# The band gaps of crystals of space group R-3

Calculations with HSEsol in VASP 6.6.1 give the band gaps of the 12 crystals of space group R-3 listed in the table below. The structures used here are not relaxed with the present method but had been relaxed earlier with PBEsol. Unlike the other columns, the mean atomic mass is not calculated but follows from the formula alone.

```
crystal    mean atomic mass (u)  band gap (eV)
C                          12.0           4.61
Sc2AlFeO6                  26.9           3.79
AlGaO3                     28.9           5.90
BaTiB2O6                   30.3           4.19
ScGaO3                     32.5           6.19
BaZrB2O6                   34.6           6.11
La2ScAlO6                  44.6           6.15
Sc2SnPbO6                  51.2           4.37
CdSnO3                     55.8           2.61
LuGaO3                     58.5           5.52
Y2SnPbO6                   60.0           4.32
Hf3GeO8                    61.3           5.15
```

One looks in vain here for a clear link between the mean atomic mass and the band gap.